**Densities of states near the Fermi level of crystals that contain silicon**

Here you will find calculated values of the densities of states near the Fermi level for 10 crystals that contain silicon. The calculations were done with rev-vdW-DF2 in CP2K 2026.2. Structural relaxation was done beforehand with PBE, and the values here were calculated on those structures. The mean atomic mass needs no calculation. It is given by the formula of each crystal.

```
crystal     structure  DOS within 0.2 eV of the Fermi level (states/eV per atom)  mean atomic mass (u)
SrZrPd4Si4       P4mm                                                       0.53                 71.69
HfTiSi4          F222                                                       0.35                 56.45
TiWSi4           F222                                                       0.33                 57.34
TaSi4C5            Cm                                                       0.30                 35.33
PdSi             Pnma                                                       0.29                 67.25
TiSi2            Cmcm                                                       0.27                 34.68
HfSi             Pnma                                                       0.23                103.29
Ta2Si3C5         P3m1                                                       0.21                 50.62
WSiGe            I4mm                                                       0.18                 94.85
Si5Ge4Sn          R3m                                                       0.07                 54.97
```

Knowing the mean atomic mass of a crystal in this set does not tell you much about its density of states near the Fermi level. SrZrPd4Si4 has the highest density of states near the Fermi level in this set, 0.53 states/eV per atom, while Si5Ge4Sn has the lowest, 0.07 states/eV per atom.